Crystals that contain fluorine and their calculated maximum atomic spin moment and band gap

The table below lists the maximum atomic spin moment and band gap of 13 crystals that contain fluorine, all of which were calculated with PBE in CP2K. Before these calculations, the crystal structures had been relaxed with PBEsol. As is usual for PBE, the calculated band gaps are expected to be smaller than those found by measurement. Not all of the crystals considered here are necessarily accessible in practice, as calculations of this kind cannot show that, and some exist only on paper.

\begin{tabular}{lrr}
\hline
crystal & max. spin moment of an atom (μB) & band gap (eV) \\
\hline
RbMnF3 (cubic perovskite) & 4.84 & 3.0 \\
FeTeO4F (C2/c) & 4.18 & 0.2 \\
Rb3MnF6 (I4/mmm) & 3.85 & 1.2 \\
Cs2NaCoF6 (Fm-3m) & 3.23 & 0.0 \\
Rb3CoF6 (I4/mmm) & 3.20 & 0.0 \\
KNa2CrF6 (Fm-3m) & 3.04 & 2.2 \\
CdCoF4 (Cmmm) & 2.85 & 0.7 \\
CoF2 (P4\_2/mnm) & 2.75 & 0.7 \\
CoF2 (rutile) & 2.73 & 0.7 \\
KVTl2F6 (Fm-3m) & 2.05 & 0.0 \\
Rb2KVF6 (Fm-3m) & 2.05 & 0.0 \\
KNiF3 (cubic perovskite) & 1.83 & 1.0 \\
CaCuF4 (I4/mcm) & 0.79 & 2.7 \\
\hline
\end{tabular}

No consistent trend links the maximum atomic spin moment to the band gap across these crystals. The largest maximum atomic spin moment in the table belongs to RbMnF3 (4.84 μB), and the smallest to CaCuF4 (0.79 μB).